**Minimum direct gaps of crystals that contain indium**

For 15 crystals that contain indium, the minimum direct gaps given below were obtained from PBE+D3(BJ) calculations performed in CP2K. The calculations used structures previously relaxed with PBEsol. Unlike the other quantities, the mean atomic mass is obtained from the formula rather than from the calculations.

\begin{tabular}{lrrr}
\hline
crystal & structure & minimum direct gap (eV) & mean atomic mass (u) \\
\hline
GaInO3 & R-3 & 1.9 & 46.5 \\
AlGaIn2P4 & P3m1 & 0.9 & 56.3 \\
AlGaIn2N4 & P3m1 & 0.7 & 47.8 \\
Al2GaInO6 & P-3m1 & 2.9 & 33.5 \\
GaIn3P4 & P3m1 & 0.5 & 67.3 \\
Al3GaIn2N6 & Cm & 1.6 & 38.7 \\
InAlN2 & P-6m2 & 1.4 & 42.5 \\
GaIn3O6 & R32 & 1.5 & 51.0 \\
Al2InP3 & Imm2 & 1.7 & 43.6 \\
Al3Ga2InN6 & P3m1 & 1.3 & 34.9 \\
In6AsP5 & C222 & 0.5 & 76.6 \\
Ga2InN3 & Cmc2\_1 & 1.0 & 49.4 \\
Al6GaInN8 & Pm & 2.6 & 28.7 \\
AlGaIn2O6 & Cm & 1.6 & 42.2 \\
Ga2InN3 & P3m1 & 0.5 & 49.4 \\
\hline
\end{tabular}

For the 4 crystals that contain oxygen, the minimum direct gap averages 2.0 eV. The other crystals average 1.2 eV. For the majority of entries, a higher mean atomic mass is accompanied by a smaller minimum direct gap. GaInO3 and Al3Ga2InN6 run counter to this trend. The mean atomic mass is 46.5 u for GaInO3 and 34.9 u for Al3Ga2InN6, whereas the minimum direct gap is 1.9 eV and 1.3 eV, so that the minimum direct gap of GaInO3 is larger despite its higher mean atomic mass. Another exception is found in GaIn3O6 relative to AlGaIn2N4: the mean atomic mass is higher for GaIn3O6 (51.0 u versus 47.8 u), whereas the minimum direct gap is larger for GaIn3O6 (1.5 eV versus 0.7 eV). The calculations say nothing about whether all of these crystals can be made, and some of them exist only on paper.